## Calculated volume per atom and density for crystals of space group Amm2

The volume per atom and density of 20 crystals of space group Amm2 were computed in VASP at the PBE level and are listed here. The mean atomic mass is not a calculated result but follows from the formula.

```
crystal     mean atomic mass (u)  volume per atom (Å³)  density (g/cm³)
Ag9Ru7                    104.90                  15.9             10.9
TaSi2                      79.04                  16.5              8.0
Nb2SnSe                    95.87                  20.2              7.9
SrHf2O5                    65.57                  13.9              7.8
LuSc                      109.96                  27.0              6.8
Sn2TeO3                    68.84                  17.4              6.6
Zr2BN3                     39.21                  10.9              6.0
BaTiO3                     46.64                  13.5              5.7
HfB5C2                     32.07                  10.2              5.2
CoSi2                      38.37                  12.8              5.0
Zr11Al6Si6                 57.99                  19.7              4.9
MoSi4                      41.66                  15.8              4.4
SnBi2O5                    77.08                  29.6              4.3
In2S                       87.23                  34.4              4.2
Mg6TiW                     47.19                  19.9              3.9
Al3BAs4                    48.93                  21.1              3.8
MgO                        20.15                   9.6              3.5
Si7Ge                      33.65                  20.8              2.7
SiB6                       13.28                   8.6              2.6
Mg6CuSi                    29.68                  19.4              2.5
```

- Crystals with a higher mean atomic mass mostly have a higher density as well.
- In2S and Zr2BN3 run against this tendency: In2S has the higher mean atomic mass (87.23 u against 39.21 u), yet its density is lower, 4.2 g/cm³ against 6.0 g/cm³.
- In2S is less dense than Zr2BN3 although its atoms are heavier. The reason is volume: each atom of In2S occupies 34.4 Å³, against 10.9 Å³ for Zr2BN3. Since density is mean atomic mass over volume per atom, the extra volume outweighs the extra mass.
- Another case runs against the trend. Al3BAs4 has a higher mean atomic mass than HfB5C2, 48.93 u against 32.07 u, but its density of 3.8 g/cm³ is lower than the 5.2 g/cm³ of HfB5C2.
- Volume per atom explains why Al3BAs4 is less dense than HfB5C2. It is 21.1 Å³ for Al3BAs4 and 10.2 Å³ for HfB5C2. With density defined as mean atomic mass over volume per atom, this outweighs the heavier atoms of Al3BAs4.